This table holds calculated volume per atom and density for 14 crystals of space group P-62m. The calculations used SevenNet-l3i5 and were run in SevenNet 0.13.0. Mean atomic masses are taken from the formulas and are not calculated results.

```
crystal       volume per atom (Å³)  mean atomic mass (u)  density (g/cm³)
Mg4AsCl5                     25.62                  34.9              2.3
K5LiSe3                      35.38                  48.8              2.3
Mg4AsBr5                     29.62                  57.2              3.2
RbK2Ti3P3Br6                 29.76                  58.6              3.3
BaNaP                        29.07                  63.8              3.6
Mg4AsI5                      35.90                  80.7              3.7
YGaSi                        20.10                  62.2              5.1
GaIn2                        24.96                  99.8              6.6
Zr6NiTe2                     21.41                  95.7              7.4
Hf3P2S3                      19.33                  86.7              7.4
ZrRuAs                       16.74                  89.1              8.8
ScHf5                        22.71                 156.2             11.4
ZrHfRe2Si2                   16.10                 116.4             12.0
Zr3Au4Pb2                    21.19                 164.0             12.9
```

Where the mean atomic mass is higher, the density is mostly higher too. Against this trend, GaIn2 has a density of 6.6 g/cm³, which is lower than the 8.8 g/cm³ of ZrRuAs, although its mean atomic mass of 99.8 u is higher than the 89.1 u of ZrRuAs. I find GaIn2 to be less dense than ZrRuAs although its atoms are heavier on average. The larger volume per atom accounts for this: 24.96 Å³ for GaIn2 and 16.74 Å³ for ZrRuAs. Along Mg4AsCl5 2.3 g/cm³, Mg4AsBr5 3.2 g/cm³, Mg4AsI5 3.7 g/cm³, where one element moves down its group, the density rises step by step. Averaged over the 4 crystals that contain zirconium, the density is 10.3 g/cm³. For the rest it is 4.9 g/cm³.